Volume per atom and density for a set of crystals that contain palladium

The volume per atom and density of 16 crystals that contain palladium were calculated with UPET at the PET-MAD-S 1.6 level and are collected in the table. The mean atomic mass is not a calculated result but follows from the formula.

| crystal | mean atomic mass (u) | volume per atom (Å³) | density (g/cm³) |
|---|---|---|---|
| NiPdGe (P4/nmm) | 79.25 | 13.54 | 9.7 |
| NiPdGe2 (Pmc2_1) | 77.59 | 14.72 | 8.8 |
| ZrPdF6 (R-3) | 38.95 | 14.75 | 4.4 |
| NiPdGe2 (Pmn2_1) | 77.59 | 14.81 | 8.7 |
| Pd3As (I-4) | 98.55 | 15.31 | 10.7 |
| PdSi (I-4m2) | 67.25 | 15.50 | 7.2 |
| ZrPdSi2 (Pmn2_1) | 63.45 | 15.62 | 6.7 |
| Pd2As (P-62m) | 95.92 | 15.71 | 10.1 |
| AuPd3 (Pmm2) | 129.06 | 15.72 | 13.6 |
| AgPd (P4/mmm) | 107.15 | 16.06 | 11.1 |
| CdPd (CsCl type) | 109.41 | 16.80 | 10.8 |
| Au3Pd (Pmm2) | 174.33 | 17.13 | 16.9 |
| PdPt2S3 (Cmc2_1) | 98.79 | 17.73 | 9.3 |
| Pd2GeBi (Cm) | 123.61 | 19.48 | 10.5 |
| BaPd2 (cubic Laves) | 116.72 | 21.40 | 9.1 |
| CsNaPdI2Br4 (I-4m2) | 92.86 | 34.51 | 4.5 |

The largest volume per atom belongs to CsNaPdI2Br4 (34.51 Å³), the smallest volume per atom to NiPdGe (13.54 Å³). The volume per atom generally follows the mean atomic mass: where one is higher, the other is usually larger. Not every pair fits. AuPd3 has a mean atomic mass of 129.06 u and CsNaPdI2Br4 one of 92.86 u, yet the volume per atom of AuPd3 (15.72 Å³) is smaller than that of CsNaPdI2Br4 (34.51 Å³).